Maximum atomic spin moment and density of states near the Fermi level of point defects in crystals that contain manganese

Here we look at 14 point defects in crystals that contain manganese. Their maximum atomic spin moment and density of states near the Fermi level were calculated with PBEsol, using SIESTA, and are given in the table. The structures we used were relaxed beforehand with a different method, PBE.

| crystal | crystal structure | defect | max. spin moment of an atom (μB) | DOS within 0.4 eV of the Fermi level (states/eV per atom) |
|---|---|---|---|---|
| Mn2FeCo3Ni6 | Pmm2 | 16.7% Li | 3.19 | 1.10 |
| MnNi6Se8 | Fm-3m | Se vacancy (6-fold site), cell of 29 atoms | 3.10 | 0.86 |
| BaMn2As2 | I4/mmm | Si-doped, cell of 25 atoms | 2.12 | 0.74 |
| CsMn2P2 | I4/mmm | 10% Cu | 2.26 | 0.70 |
| CaMnSi | P4/nmm | Si-on-Mn antisite, cell of 24 atoms | 2.35 | 0.69 |
| Mn3NiTe4 | P2/m | 25% Sb | 3.89 | 0.68 |
| Mg2Mn2N | Cmmm | Cu-doped, cell of 30 atoms | 3.84 | 0.62 |
| MnCoSb | half-Heusler | Ag-doped, cell of 24 atoms | 3.61 | 0.61 |
| Mn2BiSb | P-6m2 | 25% Pb | 3.60 | 0.56 |
| Mn2Al5 | P4/mbm | 25% Zn | 1.98 | 0.46 |
| MnBe4Ru | P6_3mc | Be-on-Ru antisite, cell of 36 atoms | 2.53 | 0.41 |
| MnCrO4 | Cmmm | Mn-on-Cr antisite, cell of 24 atoms | 2.51 | 0.35 |
| MnB2 | P6/mmm | Mn vacancy, cell of 23 atoms | 2.40 | 0.31 |
| MnTe | NiAs type | Te interstitial, cell of 37 atoms | 4.06 | 0.30 |

Of all the crystals in the table, the Te interstitial in MnTe has the largest maximum atomic spin moment (4.06 μB) and Mn2Al5 with 25% Zn the smallest (1.98 μB). Comparing the density of states near the Fermi level with the maximum atomic spin moment does not show a clear pattern for these crystals. The Si-on-Mn antisite in CaMnSi and Mn3NiTe4 with 25% Sb have nearly the same density of states near the Fermi level (0.69 states/eV per atom and 0.68 states/eV per atom), but their maximum atomic spin moments are clearly different (2.35 μB and 3.89 μB).